### Calculated formation energy, volume per atom and density of states near the Fermi level of crystals of space group R3m

For 14 crystals of space group R3m, the formation energy, volume per atom and density of states near the Fermi level were calculated with PBEsol in VASP 6.6.1 and are given in the table.

```json
[
  {"crystal": "Al2Co2Cu3", "formation energy (eV/atom)": 0.04, "volume per atom (Å³)": 11.985, "DOS within 0.2 eV of the Fermi level (states/eV per atom)": 0.75},
  {"crystal": "TiTaAl3Ni3", "formation energy (eV/atom)": -0.43, "volume per atom (Å³)": 13.451, "DOS within 0.2 eV of the Fermi level (states/eV per atom)": 0.32},
  {"crystal": "Hf3TiC3N", "formation energy (eV/atom)": -1.25, "volume per atom (Å³)": 11.492, "DOS within 0.2 eV of the Fermi level (states/eV per atom)": 0.19},
  {"crystal": "Li4MgRh2Pb", "formation energy (eV/atom)": -0.24, "volume per atom (Å³)": 15.274, "DOS within 0.2 eV of the Fermi level (states/eV per atom)": 0.35},
  {"crystal": "Hf2Ti2CN3", "formation energy (eV/atom)": -1.71, "volume per atom (Å³)": 10.561, "DOS within 0.2 eV of the Fermi level (states/eV per atom)": 0.34},
  {"crystal": "FeNi2Pd", "formation energy (eV/atom)": 0.06, "volume per atom (Å³)": 11.847, "DOS within 0.2 eV of the Fermi level (states/eV per atom)": 1.21},
  {"crystal": "VWN", "formation energy (eV/atom)": -0.61, "volume per atom (Å³)": 11.131, "DOS within 0.2 eV of the Fermi level (states/eV per atom)": 0.62},
  {"crystal": "GaB4Sb2N3", "formation energy (eV/atom)": 0.34, "volume per atom (Å³)": 11.738, "DOS within 0.2 eV of the Fermi level (states/eV per atom)": 0.21},
  {"crystal": "InCuSO", "formation energy (eV/atom)": -0.61, "volume per atom (Å³)": 14.672, "DOS within 0.2 eV of the Fermi level (states/eV per atom)": 0.25},
  {"crystal": "Ni3Cu3Sn2", "formation energy (eV/atom)": -0.09, "volume per atom (Å³)": 13.087, "DOS within 0.2 eV of the Fermi level (states/eV per atom)": 0.45},
  {"crystal": "Li2Cd2SbN", "formation energy (eV/atom)": -0.05, "volume per atom (Å³)": 18.147, "DOS within 0.2 eV of the Fermi level (states/eV per atom)": 0.20},
  {"crystal": "V2NiPtSi2", "formation energy (eV/atom)": -0.40, "volume per atom (Å³)": 14.613, "DOS within 0.2 eV of the Fermi level (states/eV per atom)": 0.93},
  {"crystal": "Hf5AlSiC3", "formation energy (eV/atom)": -0.87, "volume per atom (Å³)": 15.043, "DOS within 0.2 eV of the Fermi level (states/eV per atom)": 0.31},
  {"crystal": "InAg2AuPd", "formation energy (eV/atom)": -0.07, "volume per atom (Å³)": 17.274, "DOS within 0.2 eV of the Fermi level (states/eV per atom)": 0.31}
]
```

- Among these crystals, the volume per atom is largest for Li2Cd2SbN (18.147 Å³) and smallest for Hf2Ti2CN3 (10.561 Å³).
- The formation energy and the volume per atom appear unrelated across these crystals.
- Averaged over the 3 crystals that contain titanium, the volume per atom is 11.835 Å³. The remaining crystals average 14.074 Å³.